## Crystals that contain silicon: mean nearest-neighbour distance, density and formation energy

For 13 crystals that contain silicon, the table gives the mean nearest-neighbour distance, density and formation energy as SevenNet-l3i5 calculations in SevenNet 0.13.0 yield them. The mean atomic mass in the table follows from the formula and not from the calculations.

| crystal | structure | mean nearest-neighbour distance (Å) | mean atomic mass (u) | density (g/cm³) | formation energy (eV/atom) |
|---|---|---|---|---|---|
| SrScSi4 | I-4m2 | 2.5875 | 41 | 3.32 | -0.2858 |
| TiZn2SiO6 | P4/mmm | 1.9439 | 30 | 5.02 | -1.8319 |
| Ga2CdSiO6 | P-6m2 | 1.8851 | 38 | 5.05 | -1.4833 |
| Ni2Si3 | P-3m1 | 2.3373 | 40 | 5.47 | -0.3313 |
| CoSi | NiAs type | 2.3342 | 44 | 5.72 | -0.3363 |
| WSi2C3 | Imm2 | 1.9084 | 46 | 6.77 | 0.1730 |
| TiV3CoPd3Si4 | Pm | 2.4073 | 58 | 6.90 | -0.5957 |
| Hf2SiGeO8 | Cmmm | 1.8837 | 49 | 7.53 | -2.7193 |
| NiPd3Si3Ge | Pm | 2.4194 | 67 | 7.54 | -0.4881 |
| Ni7PdSiGe7 | Pm | 2.3700 | 66 | 7.92 | -0.3522 |
| WSiC2 | P6_3mc | 1.9151 | 59 | 8.55 | 0.2223 |
| Ru2SiGe | P2_1 | 2.4186 | 76 | 8.94 | -0.4601 |
| CoPtSiGe | Pm | 2.3443 | 89 | 10.38 | -0.4854 |

As a rule, the crystals with the higher mean atomic mass also show the higher density. One exception involves SrScSi4 and Ga2CdSiO6. Although SrScSi4 has the higher mean atomic mass, with 41 u against 38 u, its density of 3.32 g/cm³ is lower than that of Ga2CdSiO6, 5.05 g/cm³. Although its atoms are heavier, SrScSi4 is less dense than Ga2CdSiO6. The reason is the volume per atom, which is 20.4 Å³ for SrScSi4 and 12.4 Å³ for Ga2CdSiO6.